## Computed density of states near the Fermi level and maximum atomic spin moment of selected films that contain cobalt

Below are the density of states near the Fermi level and maximum atomic spin moment of 9 films that contain cobalt. All values were calculated with PW91 in FLEUR. The calculations used crystal structures that had been relaxed beforehand with PBE.

| crystal | crystal structure | film | DOS within 0.2 eV of the Fermi level (states/eV per atom) | max. spin moment of an atom (μB) |
|---|---|---|---|---|
| FeCoRu(001) | – | 12 Å, Ru at the surface | 1.4 | 2.518 |
| Co2Ir4P3(111) | – | 10 Å, Co at the surface | 0.9 | 1.120 |
| CoRu4(10-10) | – | 12 Å, Co at the surface | 1.2 | 1.512 |
| Fe3Co2(0001) | – | 8 Å, Co at the surface | 0.9 | 2.636 |
| Fe3CoPd(0001) | – | 8 Å, Pd at the surface | 1.0 | 2.859 |
| Co3Cu(111) | Cu3Au type | 6.1 Å | 0.9 | 1.818 |
| Co3W(0001) | P6_3/mmc | 8.2 Å | 0.9 | 0.679 |
| Fe2Co(010) | Fmmm | 10.1 Å | 0.8 | 2.773 |
| FeCo2(0001) | CdI2 type | 18.5 Å | 1.2 | 2.521 |

Among these crystals, the maximum atomic spin moment is largest for Fe3CoPd(0001) (2.859 μB) and smallest for Co3W(0001) (0.679 μB). For these crystals, knowing the density of states near the Fermi level says little about the maximum atomic spin moment. For the 5 crystals that contain iron, the mean maximum atomic spin moment comes to 2.661 μB. The remaining crystals have a mean of 1.282 μB.